Calculated elastic constant C12, elastic constant C11 and minimum optical phonon frequency for crystals of space group F-43m

Using SevenNet with SevenNet-l3i5, the elastic constant C12, elastic constant C11 and minimum optical phonon frequency were calculated for 9 crystals of space group F-43m. The table shows the results.

| crystal | C12 (GPa) | C11 (GPa) | min. optical phonon at Γ (cm⁻¹) |
|---|---|---|---|
| VFeIrGe | 181.57 | 229.1 | 82.78 |
| LaCdCuAu | 58.09 | 90.0 | 35.93 |
| FeCoNi2 | 182.26 | 123.5 | 143.97 |
| LiAlFe4Se8 | 62.85 | 88.7 | 42.66 |
| MnCoNiSi | 227.41 | 194.9 | 149.13 |
| Na2InPb | 20.79 | 20.2 | 54.04 |
| ZrSiO4 | 94.41 | 119.7 | 52.36 |
| TiAlWMo | 172.39 | 218.9 | 134.60 |
| NbMnInCo | 131.06 | 170.2 | 129.09 |

Of all the crystals listed, MnCoNiSi has the highest elastic constant C12 (227.41 GPa) and Na2InPb the lowest (20.79 GPa). A higher minimum optical phonon frequency mostly goes with a higher elastic constant C12 in this table. Na2InPb goes against this tendency. Its minimum optical phonon frequency is higher than that of LiAlFe4Se8 (54.04 cm⁻¹ against 42.66 cm⁻¹), yet its elastic constant C12, 20.79 GPa, is lower than the 62.85 GPa of LiAlFe4Se8. Grouping the crystals helps here: the 3 that contain cobalt have a mean elastic constant C12 of 180.24 GPa, the rest a mean of 98.35 GPa.